The data set covers 8 crystals of space group I4_1/a. For each crystal it gives minimum direct gap and effective electron mass, calculated with PBEsol using VASP 6.6.1.

| crystal | minimum direct gap (eV) | electron mass (mₑ) |
|---|---|---|
| LuBiO4 | 0.6 | 0.239 |
| CaCu2O4 | 0.7 | 2.887 |
| LaNbSe4 | 0.7 | 1.501 |
| InAsO4 | 1.4 | 0.188 |
| LiIO4 | 1.6 | 0.438 |
| HfSnO4 | 3.1 | 0.377 |
| CaMoO4 | 3.4 | 2.669 |
| Na2Si2O5 | 4.1 | 0.515 |

The effective electron mass ranges from 0.188 mₑ for InAsO4 to 2.887 mₑ for CaCu2O4. In this table, minimum direct gap and effective electron mass show no clear relation.